### Elastic constant C44, bulk modulus and elastic constant C11 of crystals that contain nitrogen

Below you'll find 8 crystals that contain nitrogen with their elastic constant C44, bulk modulus and elastic constant C11. These are calculated values. The method was PET-OMAD-S, run in UPET. Unlike the other columns, the mean atomic mass is fixed by the formula.

| crystal | structure | C44 (GPa) | bulk modulus (GPa) | C11 (GPa) | mean atomic mass (u) |
|---|---|---|---|---|---|
| Si3Ge3N8 | R-3m | 188 | 268.1 | 585 | 30 |
| Ti2MoCN2 | I4/mmm | 119 | 262.3 | 492 | 39 |
| HfTi4N5 | R-3m | 197 | 263.2 | 457 | 44 |
| Zr3MoN4 | P-6m2 | 122 | 254.8 | 427 | 53 |
| Ge3N4 | Fd-3m | 206 | 218.9 | 359 | 39 |
| Ga6PN5 | P3m1 | 74 | 152.2 | 254 | 43 |
| Ga2PN | R3m | 53 | 108.4 | 179 | 46 |
| GaInSbN | P3m1 | 12 | 67.7 | 98 | 80 |

Crystals with a higher bulk modulus mostly have a higher elastic constant C11 as well. It is a tendency, not a strict rule. Compare HfTi4N5 with Ti2MoCN2. HfTi4N5 has the higher bulk modulus of the two, 263.2 GPa against 262.3 GPa. Its elastic constant C11 is still lower, 457 GPa against 492 GPa.